### Crystals of space group F-43m: band gaps

The table lists the band gaps of 7 crystals of space group F-43m, calculated with PBE in SIESTA 5.4.2. The calculations used structures that had previously been relaxed with PBEsol. The mean atomic mass in the table is not a result of the calculations. It follows directly from the chemical formula. Band gaps calculated with PBE are usually smaller than measured ones.

| crystal | mean atomic mass (u) | band gap (eV) |
|---|---|---|
| MgZnAl4O8 | 23.26 | 4.6 |
| MgZnGa4O8 | 35.47 | 2.9 |
| Rb8GeSnS8 | 62.86 | 2.1 |
| MgZnIn4O8 | 48.35 | 1.7 |
| BaTiPt4 | 160.92 | 0.0 |
| NaLaTaFeO6 | 49.47 | 0.0 |
| TaAlWMo | 121.93 | 0.0 |

Along MgZnAl4O8 4.6 eV, MgZnGa4O8 2.9 eV, MgZnIn4O8 1.7 eV, where only one element changes down a group, each step lowers the band gap. Crystals with a larger band gap tend to have a lower mean atomic mass. Rb8GeSnS8 and MgZnIn4O8 run against this tendency. Rb8GeSnS8 has the larger band gap of the two (2.1 eV against 1.7 eV), yet its mean atomic mass is higher (62.86 u against 48.35 u). Separating the 3 crystals that contain magnesium from the rest gives mean band gap values of 3.1 eV and 0.5 eV, respectively.